# Calculated elastic constant C11 and maximum zone-centre phonon frequency without LO shift of crystals of space group P3m1 that contain sulfur

Using UPET 0.3.1 at the PET-MAD-S 1.6+D3(BJ) level, we obtained the elastic constant C11 and maximum zone-centre phonon frequency without LO shift of 7 crystals of space group P3m1 that contain sulfur, as listed below.

```
crystal,C11 (GPa),"max. phonon at Γ, no LO shift (cm⁻¹)"
Al4TeSeS2,97,459.8
Al4TeSe2S,93,452.4
Ga4TeSeS2,98,335.6
Zr2HfSe3S3,127,321.2
Ga2In2Se3S,84,302.8
In4SeS3,77,295.6
In4Te2SeS,62,244.6
```

Zr2HfSe3S3 shows the highest elastic constant C11 in the set, 127 GPa, and In4Te2SeS the lowest, 62 GPa. Crystals with a higher maximum zone-centre phonon frequency without LO shift tend to have a higher elastic constant C11 as well.

One departure from this trend involves Al4TeSeS2 and Zr2HfSe3S3: although the maximum zone-centre phonon frequency without LO shift of Al4TeSeS2 is higher (459.8 cm⁻¹ versus 321.2 cm⁻¹), its elastic constant C11, 97 GPa, is lower than that of Zr2HfSe3S3, 127 GPa. Averaged over the 3 crystals that contain indium, the elastic constant C11 is 74 GPa. The remaining ones average 104 GPa.